Effective hole mass, effective electron mass and band gap across crystals of three elements

For 8 crystals of three elements we calculated the effective hole mass, effective electron mass and band gap with LDA in VASP, and the results are gathered in the table below. Before these calculations, all structures were relaxed with r2SCAN. Unlike the other columns, the mean atomic mass comes straight from the formula rather than from the calculations.

| crystal | structure | hole mass (mₑ) | electron mass (mₑ) | mean atomic mass (u) | band gap (eV) |
|---|---|---|---|---|---|
| MgCd7Se8 | P3m1 | 0.18 | 0.1 | 90.18 | 0.5 |
| KAgBr2 | P-3m1 | 1.02 | 0.3 | 76.69 | 2.0 |
| In2Ge2O7 | C2/m | 1.18 | 0.2 | 44.26 | 2.0 |
| SrNiO3 | P6_3/mmc | 3.22 | 1.2 | 38.86 | 1.0 |
| Na2TeO3 | P-3 | 3.30 | 1.1 | 36.93 | 3.2 |
| ZrSiC2 | R3m | 0.79 | 0.5 | 35.83 | 0.9 |
| K3TaO8 | I-42m | 3.57 | 1.5 | 35.52 | 3.1 |
| GaAlN2 | P3m1 | 0.68 | 0.3 | 31.18 | 2.6 |

The effective hole mass and the effective electron mass broadly move together here, with a larger effective hole mass typically paired with a larger effective electron mass. One exception to this is In2Ge2O7, which has a larger effective hole mass than ZrSiC2 (1.18 mₑ against 0.79 mₑ), yet its effective electron mass of 0.2 mₑ is smaller than the 0.5 mₑ of ZrSiC2. Of all the crystals in the table, K3TaO8 has the largest effective electron mass at 1.5 mₑ, while MgCd7Se8 has the smallest at 0.1 mₑ.